The table below lists the density, band gap, formation energy and volume per atom of 7 crystals of space group Imm2 that contain arsenic, all calculated with r2SCAN+D3(BJ) in the unnamed plane-wave code.

```
crystal    density (g/cm³)  band gap (eV)  formation energy (eV/atom)  volume per atom (Å³)
Al5AsP3N               2.9           1.60                     -0.7106                18.157
AlB3As4                3.7           0.17                      0.4277                20.160
Ga5AsP4                4.4           1.68                     -0.5038                20.440
Ga5AsP3N               4.8           0.90                     -0.3941                18.389
In5AsP4                5.0           0.87                     -0.3630                25.924
AlGaInAs3              5.0           1.06                     -0.4542                24.247
In5AsP3N               5.3           0.25                     -0.2280                23.535
```

- Broadly, where the density is higher, the volume per atom is larger too.
- In5AsP3N and In5AsP4 run against this pattern. In5AsP3N has the higher density (5.3 g/cm³ vs. 5.0 g/cm³), and still its volume per atom, 23.535 Å³, is smaller than the 25.924 Å³ found for In5AsP4.
- To obtain the density, we divide the mean atomic mass by the volume per atom and, for a mass in u and a volume in Å³, multiply by 1.6605 to express the result in g/cm³.
- Averaged over the 3 crystals that contain indium, the volume per atom is 24.569 Å³. For the remaining crystals it is 19.287 Å³.